Band gaps of crystals of space group I4/mmm

Calculated data: band gaps of 8 crystals of space group I4/mmm. Method: LDA. Program: GPAW. Before these calculations, all structures had been relaxed with HSE06. Mean atomic mass comes from the formula alone, not from the calculations.

| crystal | mean atomic mass (u) | band gap (eV) |
|---|---|---|
| Ca2ZrO4 | 33.6 | 3.03 |
| Ca2SnO4 | 37.6 | 2.91 |
| Ca2HfO4 | 46.1 | 3.43 |
| Ca2PbO4 | 50.2 | 1.56 |
| Ba4ZrHfTi2O12 | 55.3 | 1.80 |
| Ca4Bi2O | 84.9 | 0.79 |
| Ba2HfSe4 | 109.9 | 0.39 |
| HfPb2Se4 | 129.8 | 0.26 |

Band gap ranges from 0.26 eV for HfPb2Se4 to 3.43 eV for Ca2HfO4. There is a tendency here. Crystals with a higher mean atomic mass usually have a smaller band gap. Ca2HfO4 goes against this: its mean atomic mass is higher than that of Ca2ZrO4 (46.1 u against 33.6 u), yet its band gap is larger (3.43 eV against 3.03 eV).